# Current results on volume per atom and formation energy for crystals of space group R-3m that contain nitrogen

Below are the volume per atom and formation energy for 16 crystals of space group R-3m that contain nitrogen. I obtained every value from PET-MAD-S 1.6 calculations run in UPET.

```
crystal,volume per atom (Å³),formation energy (eV/atom)
AlRuN2,9.0,-0.3875
Ti5C2N3,9.8,-1.6557
Ti2CN,9.9,-1.5708
Ti3Nb2N5,10.0,-1.6484
Ti4C3N,10.1,-1.3121
HfTiN2,10.6,-1.9386
Li2Pt3SN8,10.7,0.6591
ZrTiN2,10.8,-1.9313
Zr2Nb2CN3,11.7,-1.3770
InAuN2,12.6,0.9713
Ge3N2,12.8,0.6156
YScN2,13.0,-2.0574
Ca2NF,15.5,-2.2828
La2PN,22.0,-1.6375
Ca2N,23.8,-0.9045
Ba2N,34.1,-0.6210
```

Of the crystals in the table, Ba2N has the largest volume per atom (34.1 Å³) and AlRuN2 the smallest volume per atom (9.0 Å³). Knowing the volume per atom of a crystal here tells me little about its formation energy. I compared Li2Pt3SN8 and ZrTiN2, whose volume per atom is almost the same at 10.7 Å³ and 10.8 Å³. Their formation energy, however, is clearly different, 0.6591 eV/atom for the first and -1.9313 eV/atom for the second.